### Results for crystals of space group P6_3/mmc: mean nearest-neighbour distance and band gap

Listed below are 14 crystals of space group P6_3/mmc with their mean nearest-neighbour distance and band gap. All values were calculated with SCAN in GPAW 26.7.0.

```
crystal  mean nearest-neighbour distance (Å)  band gap (eV)
Li3Bi                                  2.765          0.657
AlCuO2                                 1.877          2.212
Pd                                     2.751          0.000
Al                                     2.816          0.000
HfP                                    2.578          0.000
TaGe                                   2.518          0.000
RbF                                    2.747          5.445
TaC                                    2.126          0.000
Li3As                                  2.547          1.033
Na3P                                   2.868          0.981
Li3Sb                                  2.703          0.827
AlAgO2                                 1.966          1.852
ScN                                    2.142          0.861
Si                                     2.348          0.655
```

When one element is exchanged for heavier members of the same group, as in Li3As 1.033 eV, Li3Sb 0.827 eV, Li3Bi 0.657 eV, the band gap falls at each step. Within this table, the band gap gives no clear indication of the mean nearest-neighbour distance.